### Band gap and net spin moment per atom for a set of crystals that contain manganese

The following table gathers calculated band gap and net spin moment per atom for 11 crystals that contain manganese. The calculations were performed in the unnamed code at the HSE06 level. All structures had been relaxed beforehand at the PBE level. The mean atomic mass requires no calculation, being determined by the composition.

```
crystal              mean atomic mass (u)  band gap (eV)  net moment per atom (μB)
MnGa2FeF10 (C2/m)                    31.4          3.364                      0.64
MnZnSe2 (R3m)                        69.6          1.534                      1.25
Li6MnCl8 (Fm-3m)                     25.3          5.452                      0.33
K2MgMnF6 (C2/m)                      27.1          5.345                      0.50
MnO (R-3m)                           35.5          2.893                      0.00
ZrMnF6 (Fm-3m)                       32.5          5.675                      0.62
Mn3SnN (R-3m)                        59.5          0.000                      0.00
VMnB2Se6 (R-3)                       60.1          0.000                      0.60
Mn2CoO3 (P-3m1)                      36.1          2.921                      0.00
La2Mn2N3Cl3 (P-6m2)                  53.6          0.000                      0.80
Mn2PF (Cm)                           40.0          0.000                      0.00
```

As far as these crystals are concerned, the mean atomic mass and the net spin moment per atom seem to vary independently.